For 6 crystals of three elements, we calculated the minimum direct gaps. The calculations used RPBE and were carried out in Quantum ESPRESSO 7.5. The atomic positions and cells come from an earlier relaxation with LDA. Unlike the other columns, the mean atomic mass is not a calculated value. It is read off the formula.

| crystal | structure | minimum direct gap (eV) | mean atomic mass (u) |
|---|---|---|---|
| MgSiO3 | Pbcn | 5.2 | 20 |
| ZrTi3O8 | C2/m | 2.1 | 30 |
| HfTiO4 | I-4m2 | 2.7 | 48 |
| ScInN2 | C2/m | 1.6 | 47 |
| MgSiO3 | Pnma | 6.4 | 20 |
| MgSiO3 | C2/c | 5.3 | 20 |

The minimum direct gap spans a range from 1.6 eV for ScInN2 to 6.4 eV for MgSiO3 (Pnma). Crystals with a larger minimum direct gap tend to have a lower mean atomic mass. HfTiO4 and ZrTi3O8 break the pattern. The minimum direct gap of HfTiO4, 2.7 eV, is larger than the 2.1 eV of ZrTi3O8. Even so, its mean atomic mass is higher: 48 u against 30 u. Among the crystals, 3 contain silicon. Their mean minimum direct gap is 5.6 eV, compared with 2.1 eV for the others.